Calculated volume per atom and density for crystals that contain phosphorus

The table below lists volume per atom and density for 13 crystals that contain phosphorus. These are calculated values, obtained with CHGNet 0.3.0+D3(BJ) using the chgnet package. The mean atomic mass column comes from the chemical formula alone, not from the calculations.

```
crystal,volume per atom (Å³),density (g/cm³),mean atomic mass (u)
AlP (zinc blende),20.17,2.39,29.0
GaAlP2 (P3m1),20.14,3.27,39.7
Al4SbAsP2 (Pmm2),22.35,3.40,45.8
GaBPN (P-6m2),14.94,3.49,31.4
Al2GaAs2P (P3m1),21.63,3.90,50.8
Ga4AsP3 (Amm2),20.67,4.49,55.8
Ga4SbP3 (Amm2),21.78,4.70,61.7
GaIn3P4 (R3m),23.57,4.74,67.3
Ga2AsP (P3m1),21.26,4.79,61.3
Ga2AsP (Cm),21.25,4.79,61.3
GaInAsP (Pm),23.73,5.08,72.6
MgAgP (Pnma),16.90,5.34,54.4
OsP2 (Pnnm),14.42,9.68,84.1
```

If you compare densities and mean atomic masses, the crystals with the higher densities mostly also have the higher mean atomic masses. MgAgP and Ga4SbP3 are a case where the trend breaks. Although MgAgP has the higher density, at 5.34 g/cm³ versus 4.70 g/cm³, its mean atomic mass is lower, at 54.4 u versus 61.7 u. Ga4SbP3 ends up less dense even though its atoms weigh more on average. They are simply spread out more, with a volume per atom of 21.78 Å³ against 16.90 Å³ for MgAgP. Because density is mean atomic mass over volume per atom, this is enough to put Ga4SbP3 below MgAgP. Looking at the density, the range runs from 2.39 g/cm³ for AlP up to 9.68 g/cm³ for OsP2. Among the crystals, 4 contain aluminium. Their average density is 3.24 g/cm³, against 5.23 g/cm³ for the rest of the table.